## Point defects in crystals that contain iridium: substitution energy and change in volume per atom

All 7 point defects in crystals that contain iridium in the table were run with PBEsol in VASP 6.6.1, and the columns give substitution energy and change in volume per atom.

| crystal | crystal structure | defect | substitution energy (eV) | change in volume (%) |
|---|---|---|---|---|
| YIr2 | cubic Laves | Sc-doped, cell of 24 atoms | 0.244 | -0.77 |
| InIr3 | Cu3Au type | Cd-doped, cell of 32 atoms | 0.823 | -0.12 |
| IrO2 | P4_2/mnm | Si-doped, cell of 24 atoms | -4.832 | -2.95 |
| Ir | hcp | Au-doped, cell of 36 atoms | 1.306 | 0.52 |
| PtIr7 | Cmmm | Co-doped, cell of 32 atoms | -0.235 | -0.90 |
| Hf4CoIr3Sb4 | P-43m | Te-doped, cell of 24 atoms | 1.229 | 0.31 |
| BaIr2P2 | I4/mmm | Ca-doped, cell of 25 atoms | 0.733 | -1.79 |

By and large, the substitution energy is higher for crystals whose change in volume per atom is larger. Not every crystal follows the trend. For Sc-doped YIr2 the change in volume per atom is -0.77 %, larger than the -1.79 % of Ca-doped BaIr2P2, and still its substitution energy (0.244 eV) is lower than that of Ca-doped BaIr2P2 (0.733 eV). For these defects, the charge is neutral and the reference for exchanged atoms is the pure elements.